**Computed band gaps of crystals that contain silicon**

Collected below are the band gaps of 6 crystals that contain silicon, obtained from LC-ωPBE calculations carried out with VASP. Before these calculations, all structures were relaxed with r2SCAN. Strictly speaking, the mean atomic mass is not an outcome of the calculations but a consequence of the composition given by the formula.

| crystal | structure | band gap (eV) | mean atomic mass (u) |
|---|---|---|---|
| SiSn | zinc blende | 5.109 | 73.4 |
| ZnSiP2 | P-4m2 | 6.137 | 38.9 |
| HfSi3C4 | Amm2 | 6.753 | 38.8 |
| Sr2SiGeO6 | P4/mmm | 8.620 | 37.2 |
| ZrSi3C4 | Amm2 | 6.593 | 27.9 |
| TiSi3C4 | Amm2 | 7.399 | 22.5 |

The table shows a general tendency for the mean atomic mass to decrease with increasing band gap, even if individual crystals depart from it. The tendency is not without exceptions. Thus HfSi3C4 has a larger band gap than ZrSi3C4 (6.753 eV against 6.593 eV), yet its mean atomic mass is higher: 38.8 u compared with 27.9 u. The series TiSi3C4 7.399 eV, ZrSi3C4 6.593 eV, HfSi3C4 6.753 eV descends one group of the periodic table, yet the band gap neither rises nor falls steadily along it.